**Computed maximum zone-centre phonon frequency without LO shift and density of crystals that contain nitrogen**

The table lists 14 crystals that contain nitrogen with their maximum zone-centre phonon frequency without LO shift and density, calculated with MACE-MPA-0+D3(BJ) in MACE. The mean atomic mass needs no calculation beyond the formula itself.

| crystal | structure | mean atomic mass (u) | max. phonon at Γ, no LO shift (cm⁻¹) | density (g/cm³) |
|---|---|---|---|---|
| Y2Al2InN5 | R3m | 41.66 | 645.8 | 6.0 |
| LiNO2 | Imm2 | 13.24 | 1311.4 | 2.1 |
| YScAlN3 | Imm2 | 33.81 | 607.8 | 4.9 |
| GaB3P2N2 | Pmm2 | 24.01 | 1255.2 | 2.9 |
| Zr3Ge3N8 | Imm2 | 43.12 | 684.2 | 5.9 |
| YAl2CNO | R-3m | 30.81 | 736.8 | 4.2 |
| GaBN2 | Pmm2 | 27.14 | 1197.2 | 3.7 |
| GaN | wurtzite | 41.87 | 670.5 | 6.1 |
| YSc3AlN5 | R3m | 32.08 | 668.3 | 4.7 |
| La4N2O3 | Pnnm | 70.18 | 514.2 | 6.8 |
| MgSnN2 | P3m1 | 42.76 | 643.3 | 5.0 |
| Lu2AlGaIn2N6 | Pm | 63.36 | 645.2 | 9.3 |
| Sc3AlGaN5 | I4mm | 30.16 | 700.6 | 4.8 |
| Sc2Al2InN5 | I4/mmm | 32.87 | 748.1 | 5.2 |

- Comparing any two crystals, the one with the higher maximum zone-centre phonon frequency without LO shift usually has the lower mean atomic mass.
- The tendency does not hold for Zr3Ge3N8 and YScAlN3. Although Zr3Ge3N8 has the higher maximum zone-centre phonon frequency without LO shift, 684.2 cm⁻¹ compared with 607.8 cm⁻¹, its mean atomic mass of 43.12 u is higher than the 33.81 u of YScAlN3.
- Among these crystals, La4N2O3 has the lowest maximum zone-centre phonon frequency without LO shift, 514.2 cm⁻¹, while that of LiNO2 is highest, 1311.4 cm⁻¹.